Calculated minimum optical phonon frequency and mean nearest-neighbour distance for crystals that contain silicon

Calculated values only: minimum optical phonon frequency and mean nearest-neighbour distance of 7 crystals that contain silicon, obtained with UPET 0.3.1 at the PET-OMat-S level.

```
crystal    structure  min. optical phonon at Γ (cm⁻¹)  mean nearest-neighbour distance (Å)
Pd2Si       P6_3/mmc                             −139                                 2.54
Hf3Si3N8          C2                               51                                 1.80
Si4GeC3        P-43m                              202                                 2.00
SrSi            Cmcm                              105                                 2.88
Si2Sn3C3        P3m1                               30                                 2.08
NiPdRuSi6       P3m1                               56                                 2.40
NiPdSi2         Pmmn                               88                                 2.39
```

At 2.88 Å, the mean nearest-neighbour distance of SrSi is the largest in the set, while Hf3Si3N8 sits at the bottom with 1.80 Å. Plotted against each other, minimum optical phonon frequency and mean nearest-neighbour distance show no clear pattern for these crystals. For the phonon table: imaginary frequencies are given as negative numbers. If one is present, this form of the structure is not stable.